**Calculated Young's modulus, longitudinal speed of sound and elastic constant C44 for crystals that contain tantalum**

Below are the Young's modulus, longitudinal speed of sound and elastic constant C44 for 11 crystals that contain tantalum. All values are my own calculations, done with SevenNet-l3i5 in SevenNet 0.13.0.

```
crystal,Young's modulus (GPa),longitudinal speed of sound (km/s),C44 (GPa)
LaTaTe2O2 (R-3m),80,4.3,26.36
Ta2MnFe (P4/mmm),93,4.4,27.98
TaVO4 (I-4m2),125,5.7,35.36
Ta3Nb3AlPt (R3),130,4.6,56.85
Ta2Al3C4 (P6_3/mmc),173,6.0,72.14
Ba2TaRuO6 (P4/mmm),196,5.8,73.34
NaLiTa2O6 (R32),199,5.9,75.62
Ba3Ti2TaO9 (P4/mmm),212,6.1,89.86
Ta2Co9W (P-3m1),277,5.7,92.13
Ta2VN3 (R32),326,5.9,115.42
TaNbVC3 (I4mm),425,7.7,111.02
```

On the whole, the Young's modulus is higher where the longitudinal speed of sound is higher. One pair that does not fit is Ta2Al3C4 (longitudinal speed of sound 6.0 km/s, Young's modulus 173 GPa) and Ta2Co9W (longitudinal speed of sound 5.7 km/s, Young's modulus 277 GPa). The longitudinal speed of sound of Ta2Al3C4 is higher, and still its Young's modulus is lower. Mean longitudinal speed of sound: 6.4 km/s for the 3 crystals that contain vanadium, 5.3 km/s for the others.